## Computed mean nearest-neighbour distance and density of states near the Fermi level for a set of films that contain nickel

In what follows, 13 films that contain nickel are compared by their mean nearest-neighbour distance and density of states near the Fermi level, all calculated with r2SCAN+rVV10 in the unnamed code.

| crystal | crystal structure | film | mean nearest-neighbour distance (Å) | DOS within 0.2 eV of the Fermi level (states/eV per atom) |
|---|---|---|---|---|
| La2Ni2Sn(100) | P4/mbm | 3.7 Å | 2.505 | 0.908 |
| Ni3Si(311) | Cu3Au type | 4.2 Å | 2.238 | 0.891 |
| GaNi7P2(100) | I4/mmm | 7.2 Å | 2.231 | 0.603 |
| Ta2Ni3(110) | P4/nmm | 8.9 Å | 2.481 | 0.573 |
| AlNi(10-10) | R-3m | 8.7 Å | 2.376 | 0.561 |
| Ti2CoNi2Si4(11-20) | P3m1 | 5.8 Å | 2.288 | 0.547 |
| NiSb2(010) | Pnnm | 9.4 Å | 2.490 | 0.509 |
| LiNiSO(11-20) | P3m1 | 7.5 Å | 1.937 | 0.457 |
| GaNiPdAs(010) | Pmn2_1 | 11.3 Å | 2.395 | 0.455 |
| NiPdSiGe(010) | P2_1/m | 6.9 Å | 2.292 | 0.437 |
| HfNi3(0001) | R-3m | 12.7 Å | 2.520 | 0.415 |
| NiRuSi4(101) | P4/mmm | 6.4 Å | 2.300 | 0.369 |
| Al3NiPt(11-20) | P3m1 | 8.3 Å | 2.446 | 0.313 |

With 2.520 Å, HfNi3(0001) has the largest mean nearest-neighbour distance in the table, and LiNiSO(11-20) has the smallest, at 1.937 Å. In this table the density of states near the Fermi level and the mean nearest-neighbour distance show no clear relation. LiNiSO(11-20) and GaNiPdAs(010) have nearly the same density of states near the Fermi level (0.457 states/eV per atom and 0.455 states/eV per atom) but clearly different mean nearest-neighbour distances (1.937 Å and 2.395 Å).